### The density and volume per atom of crystals that contain carbon

Below, the density and volume per atom of 11 crystals that contain carbon are shown. These values were obtained from r2SCAN calculations in VASP. No calculation gives the mean atomic mass. It is read from the formula.

```
crystal     structure  mean atomic mass (u)  density (g/cm³)  volume per atom (Å³)
Nb2V3C5        I4/mmm                    40             6.55                  10.1
Ti4VC2N3          R3m                    31             5.36                   9.6
SiSn3C4         P-43m                    54             6.21                  14.4
WMoC             Pnc2                    97            12.95                  12.5
Hf2TiMoC4        C2/m                    69            10.11                  11.3
VWCS              R3m                    70             9.40                  12.3
Ti2TaMoC4         R3m                    53             8.34                  10.5
GaMo2C       P6_3/mmc                    68             8.56                  13.3
GeSn4C3         P-4m2                    73             6.45                  18.8
Ti4Nb2C3N3         Pm                    38             6.14                  10.3
HfSiC2           P3m1                    58             7.32                  13.1
```

The volume per atom ranges from 9.6 Å³ for Ti4VC2N3 to 18.8 Å³ for GeSn4C3. A tendency is seen between volume per atom and mean atomic mass. Where the volume per atom is larger, the mean atomic mass is mostly higher too. One exception is SiSn3C4 compared with VWCS: SiSn3C4 has the larger volume per atom of the two (14.4 Å³ against 12.3 Å³), yet its mean atomic mass is lower (54 u against 70 u). The volume per atom is almost equal for WMoC (12.5 Å³) and VWCS (12.3 Å³). The mean atomic mass, however, is 97 u for WMoC and 70 u for VWCS.

Whether each of these crystals can actually be made is not shown by such calculations. Some are known only on paper.